# Calculated volume per atom and density of states near the Fermi level for crystals of space group P3m1

The volume per atom and density of states near the Fermi level of 8 crystals of space group P3m1 follow. They were calculated with CP2K, using PBE.

| crystal | volume per atom (Å³) | DOS within 0.2 eV of the Fermi level (states/eV per atom) |
|---|---|---|
| Sr2GaIn2Pb | 32.3 | 0.5 |
| WMoGeC | 13.2 | 0.4 |
| TaVWC3 | 10.2 | 0.5 |
| SiGe2Pb | 27.6 | 0.2 |
| AlAg | 17.2 | 0.3 |
| V2WCN2 | 9.3 | 0.2 |
| Ni2Pd2Te2SeS | 18.7 | 0.6 |
| Al2GaNi2 | 14.0 | 0.3 |

The density of states near the Fermi level does not predict the volume per atom here. No clear tendency is visible.

Volumes from PBE tend to be slightly too large. So the densities are slightly too low.